The table lists ionisation energy, electron affinity and band gap for 12 films with (001) faces. We compute every value with PBE0@PBE, running GPAW. The structures we start from come out of an earlier relaxation with r2SCAN, not with the method used here.

```
crystal         crystal structure             film  ionisation energy (eV)  electron affinity (eV)  band gap (eV)
YNbO4(001)                   P2/c           10.5 Å                    8.76                   2.479            6.3
SiO2(001)                    C2/c           13.7 Å                    8.50                   3.699            4.8
Hf2N2O(001)                  C2/c            7.2 Å                    8.14                   3.152            5.0
ZnSi2SnO6(001)               C2/c            7.7 Å                    7.62                   2.595            5.0
BaBr2(001)                   Pnma           14.8 Å                    7.53                   1.230            6.3
MgGeO2(001)                  Pnma           10.1 Å                    6.31                   3.014            3.3
LaLuO3(001)                P2_1/m           13.3 Å                    5.67                   0.751            4.9
KSbS2(001)                   C2/c            8.8 Å                    5.44                   2.627            2.8
PbSe(001)               rock salt            9.3 Å                    5.11                   3.249            1.9
LiH(001)                rock salt           16.1 Å                    5.09                   1.174            3.9
C(001)                       Ia-3  4.5 Å, H-capped                    4.98                   0.571            4.4
Li4HN(001)                 I4_1/a           12.3 Å                    3.60                   1.023            2.6
```

If we compare any two crystals, the one with the larger band gap most often has the higher ionisation energy as well. One exception shows up with BaBr2(001) and SiO2(001): BaBr2(001) has the larger band gap (6.3 eV against 4.8 eV), and still its ionisation energy is lower, 7.53 eV against 8.50 eV. Among these crystals, 6 contain oxygen. Their band gap averages 4.9 eV, compared with 3.6 eV for the others.